On the effective electron mass and minimum direct gap of crystals that contain cadmium

Calculations with LAK in VASP provide the effective electron mass and minimum direct gap of the 14 crystals that contain cadmium gathered in the table below. The crystal structures used here had been relaxed beforehand with r2SCAN. Unlike the other columns, the mean atomic mass requires no calculation of this kind, since it is fixed by the formula alone.

| crystal | electron mass (mₑ) | minimum direct gap (eV) | mean atomic mass (u) |
|---|---|---|---|
| Cd4CCl4 (I4/mmm) | 0.180 | 1.568 | 67.05 |
| ZnCd5Se5S (Cm) | 0.132 | 1.498 | 87.86 |
| Zn2CdS3 (Cmc2_1) | 0.212 | 2.697 | 56.56 |
| CdSnO3 (C2/m) | 0.220 | 1.378 | 55.82 |
| Hf4ZnCdO10 (Amm2) | 0.489 | 4.210 | 65.73 |
| Zn3CdO4 (Cm) | 0.170 | 0.966 | 46.57 |
| Zn2Cd3HgSe6 (Cm) | 0.110 | 1.117 | 95.20 |
| Cd4Te2SeS (Pm) | 0.127 | 0.752 | 101.98 |
| Cd4HgTe5 (I-4) | 0.077 | 0.942 | 128.82 |
| AlInCdTe4 (I-4) | 0.500 | 2.018 | 109.23 |
| CdAl2O4 (spinel) | 0.341 | 3.638 | 32.91 |
| Ga2CdO4 (spinel) | 0.241 | 2.654 | 45.12 |
| Cd4Si3GeN8 (P1) | 0.290 | 2.579 | 44.91 |
| Na2CdSiO4 (C222_1) | 0.437 | 3.075 | 31.31 |

A tendency can be seen between the two properties, in that a larger effective electron mass usually comes with a larger minimum direct gap. Compare AlInCdTe4 and Zn2CdS3. Although the effective electron mass of AlInCdTe4 is larger (0.500 mₑ against 0.212 mₑ), its minimum direct gap (2.018 eV) is smaller than the 2.697 eV of Zn2CdS3. CdSnO3 and Cd4CCl4 form another such case. The effective electron mass of CdSnO3 (0.220 mₑ) is larger than that of Cd4CCl4 (0.180 mₑ), and still the minimum direct gap of CdSnO3 is smaller, at 1.378 eV compared with 1.568 eV. The effective electron masses range from 0.077 mₑ for Cd4HgTe5 up to 0.500 mₑ for AlInCdTe4. Averaged over the 3 crystals that contain selenium, the effective electron mass comes to 0.123 mₑ, compared with 0.287 mₑ for the remainder.